This section records the mean nearest-neighbour distance and band gap calculated for 13 sheets that contain scandium. All values came from rev-vdW-DF2 calculations carried out in VASP.

| crystal | form | mean nearest-neighbour distance (Å) | band gap (eV) |
|---|---|---|---|
| ScGe2SbSe5 | parallel, Se over Sb | 2.759 | 0.0 |
| Sc2GeTe3Se | single layer | 2.785 | 0.0 |
| Sc2GeTe2Se2 | turned 180°, Se over Te | 2.721 | 0.0 |
| Sc2GeSe4 | single layer | 2.633 | 0.1 |
| Sc2TeSe2 | 3 layers | 2.739 | 0.2 |
| ScGeSbTe4 | 2 layers | 2.932 | 0.2 |
| Sc2Te2Se | single layer | 2.829 | 0.3 |
| Sc2SnSe4 | single layer | 2.678 | 0.4 |
| ScSiTe3 | single layer | 2.572 | 0.6 |
| ScSnSbTe4 | single layer | 3.002 | 0.6 |
| ScGeSbSe4 | single layer | 2.698 | 0.7 |
| ScGe2SbS5 | single layer | 2.640 | 0.9 |
| Sc2BiSbTe6 | single layer | 2.942 | 1.2 |

For the 8 crystals in the table that contain selenium, the band gap averaged 0.2 eV. The remaining crystals averaged 0.7 eV. The values did not reveal any clear connection between the band gap and the mean nearest-neighbour distance.